We ran r2SCAN+rVV10 calculations in VASP 6.6.1 for 7 crystals of space group Pm-3n, and the table gives their density, lattice parameter a and formation energy. The mean atomic mass is not a result of the calculations. It follows directly from the formula.

```
crystal  density (g/cm³)  mean atomic mass (u)   a (Å)  formation energy (eV/atom)
Ta3Pb              16.39                187.51  5.3368                      0.2057
Ta3Sn              14.85                165.39  5.2894                     -0.0983
PtMo3              12.98                120.73  4.9808                     -0.0994
Mo3Sn              10.25                101.64  5.0885                      0.0286
NiMo3              10.07                 86.64  4.8525                      0.0706
Nb3Sn               8.79                 99.36  5.3147                     -0.2477
AlMo3               8.66                 78.71  4.9418                     -0.2534
```

There is a tendency for the mean atomic mass to be higher in crystals whose lattice parameter a is larger. Compare Nb3Sn with PtMo3. With 5.3147 Å, Nb3Sn has a larger lattice parameter a than PtMo3 (4.9808 Å), and still its mean atomic mass of 99.36 u is lower than that of PtMo3, which is 120.73 u. A mean lattice parameter a of 4.9659 Å holds for the 4 crystals that contain molybdenum, compared with 5.3136 Å for the others.